Density of states near the Fermi level and net spin moment per atom of crystals of space group P-3m1

Each of the 8 crystals of space group P-3m1 in this table has its density of states near the Fermi level and net spin moment per atom given, calculated with r2SCAN+rVV10 in VASP. The geometries come from an earlier relaxation with PBE, not from the method used for the values.

<table>
<tr><th>crystal</th><th>DOS within 0.2 eV of the Fermi level (states/eV per atom)</th><th>net moment per atom (μB)</th></tr>
<tr><td>Hf2CrN3</td><td>0.3</td><td>0.359</td></tr>
<tr><td>TiSn</td><td>0.8</td><td>0.640</td></tr>
<tr><td>CrAuSe2</td><td>0.2</td><td>0.759</td></tr>
<tr><td>CrAuTe2</td><td>0.3</td><td>0.812</td></tr>
<tr><td>Mn3HgTe4</td><td>0.5</td><td>1.527</td></tr>
<tr><td>MnCrSb2</td><td>0.4</td><td>1.675</td></tr>
<tr><td>Mn3CdTe4</td><td>0.4</td><td>1.792</td></tr>
<tr><td>MnCrBi2</td><td>0.3</td><td>1.806</td></tr>
</table>

In this table the net spin moment per atom and the density of states near the Fermi level show no clear relation.